We report the density, shear modulus, effective electron mass and minimum direct gap of 6 crystals that contain fluorine, calculated at the rVV10 level with the unnamed plane-wave code.

| crystal | structure | density (g/cm³) | shear modulus (GPa) | electron mass (mₑ) | minimum direct gap (eV) |
|---|---|---|---|---|---|
| SnAs2H22C16Br6F2 | P-1 | 2.506 | 3.9 | 1.59 | 1.568 |
| La2SeCl2F2 | R-3m | 4.830 | 23.0 | 0.88 | 2.482 |
| SnH22C16Br6N2F2 | P-1 | 2.424 | 3.5 | 2.24 | 1.758 |
| TeH2C10O2F4 | P-1 | 2.573 | 5.2 | 1.10 | 2.336 |
| SiH22C16Br6N2F2 | P-1 | 2.260 | 4.3 | 2.15 | 2.053 |
| CdPbPF | P4/nmm | 7.356 | 14.2 | 0.25 | 0.982 |

The shear modulus ranges from 3.5 GPa for SnH22C16Br6N2F2 to 23.0 GPa for La2SeCl2F2. Crystals with a higher shear modulus tend to have a smaller effective electron mass. La2SeCl2F2 and CdPbPF go against this trend: La2SeCl2F2 has the higher shear modulus of the two (23.0 GPa against 14.2 GPa), yet its effective electron mass is larger (0.88 mₑ against 0.25 mₑ). On average, the shear modulus is 3.9 GPa for the 3 crystals that contain bromine and 14.1 GPa for the others.